On the Drude plasma energy, formation energy and product of resistivity and mean free path of crystals of space group P4/mmm that contain silver

Here I collect 12 crystals of space group P4/mmm that contain silver together with their Drude plasma energy, formation energy and product of resistivity and mean free path. All values come from my own PBEsol calculations in the unnamed plane-wave code.

| crystal | Drude plasma energy (eV) | formation energy (eV/atom) | resistivity × mean free path (×10⁻¹⁶ Ω m²) |
|---|---|---|---|
| GaInAg2 | 9.001 | 0.015 | 8.092 |
| AgAu | 8.366 | -0.064 | 9.424 |
| InAg2Au | 8.315 | -0.112 | 9.360 |
| AgIr2W | 7.149 | 0.002 | 6.173 |
| TaNbAg2 | 7.003 | 0.280 | 6.750 |
| NiAgIr2 | 6.750 | 0.423 | 5.283 |
| Al3NiAg2 | 6.202 | -0.262 | 14.014 |
| Cu2AgIr | 6.184 | 0.181 | 7.641 |
| AgPt5 | 6.072 | 0.012 | 5.916 |
| TiGa2Ag | 4.550 | -0.334 | 13.797 |
| TiAgIr2 | 4.314 | -0.304 | 10.040 |
| Sc2GaAg | 4.207 | -0.491 | 11.471 |

Of the crystals in the table, NiAgIr2 has the highest formation energy (0.423 eV/atom) and Sc2GaAg the lowest (-0.491 eV/atom). Where the formation energy is higher, the product of resistivity and mean free path is mostly smaller. Compare GaInAg2 and AgIr2W. The formation energy is 0.015 eV/atom for GaInAg2 and 0.002 eV/atom for AgIr2W, the product of resistivity and mean free path 8.092 ×10⁻¹⁶ Ω m² and 6.173 ×10⁻¹⁶ Ω m². Here the crystal with the higher formation energy has the larger product of resistivity and mean free path, contrary to the trend.